Calculated Fermi velocities for a set of crystals of space group P3m1

The table lists Fermi velocities for 6 crystals of space group P3m1, calculated at the LDA level with Quantum ESPRESSO. All crystal structures had been relaxed with rev-vdW-DF2 prior to these calculations. The mean atomic mass requires no calculation beyond the formula.

<table>
<tr><th>crystal</th><th>mean Fermi velocity (×10⁵ m/s)</th><th>mean atomic mass (u)</th></tr>
<tr><td>TiTeSe</td><td>3.57</td><td>84.8</td></tr>
<tr><td>HfTeSe</td><td>3.97</td><td>128.4</td></tr>
<tr><td>MoTeSe</td><td>2.87</td><td>100.8</td></tr>
<tr><td>PdTeSe</td><td>5.81</td><td>104.3</td></tr>
<tr><td>SiGe2C</td><td>6.01</td><td>46.3</td></tr>
<tr><td>PtTeSe</td><td>5.19</td><td>133.9</td></tr>
</table>

No clear trend links the Fermi velocity to the mean atomic mass for these crystals. The Fermi velocity ranges from 2.87 ×10⁵ m/s for MoTeSe to 6.01 ×10⁵ m/s for SiGe2C.